This table holds calculated volume per atom, effective electron mass, band gap and density for 15 crystals of space group Im-3m. The method is r2SCAN, and the program is VASP.

\begin{tabular}{lrrrr}
\hline
crystal & volume per atom (Å³) & electron mass (mₑ) & band gap (eV) & density (g/cm³) \\
\hline
La3Al4BiO12 & 10.78 & 1.18 & 4.3 & 7.1 \\
Cs3RbAu4 & 38.13 & 0.27 & 0.8 & 6.9 \\
CsRb3Au4 & 35.76 & 0.26 & 0.6 & 6.8 \\
Cs3KAu4 & 37.31 & 0.28 & 0.6 & 6.8 \\
La3ScAl4O12 & 10.48 & 0.96 & 2.8 & 6.0 \\
Cs4Cd3PbBr12 & 35.85 & 0.54 & 2.4 & 4.7 \\
Cs4CdPb3Br12 & 39.82 & 0.30 & 2.0 & 4.6 \\
Cs4GePb3Br12 & 39.88 & 0.21 & 1.7 & 4.5 \\
Cs3RbPb4Br12 & 41.75 & 0.23 & 2.0 & 4.5 \\
Cs4SnPb3Br12 & 41.29 & 0.21 & 1.6 & 4.5 \\
Cs4CaPb3Br12 & 40.83 & 0.30 & 2.8 & 4.4 \\
Cs4Sn3PbBr12 & 40.15 & 0.16 & 0.9 & 4.2 \\
YBi3Cl12 & 38.59 & 0.27 & 2.5 & 3.1 \\
YAl3F12 & 13.80 & 0.59 & 8.0 & 3.0 \\
Y3BiCl12 & 37.17 & 0.52 & 4.3 & 2.5 \\
\hline
\end{tabular}

As effective electron mass rises, volume per atom mostly falls. Against this tendency, the effective electron mass of Cs4CdPb3Br12 exceeds that of CsRb3Au4 (0.30 mₑ against 0.26 mₑ), while its volume per atom is larger: 39.82 Å³ against 35.76 Å³. The effective electron mass is largest for La3Al4BiO12, at 1.18 mₑ, and smallest for Cs4Sn3PbBr12, at 0.16 mₑ. Mean effective electron mass: 0.91 mₑ for the 3 crystals that contain aluminium, 0.30 mₑ for the rest.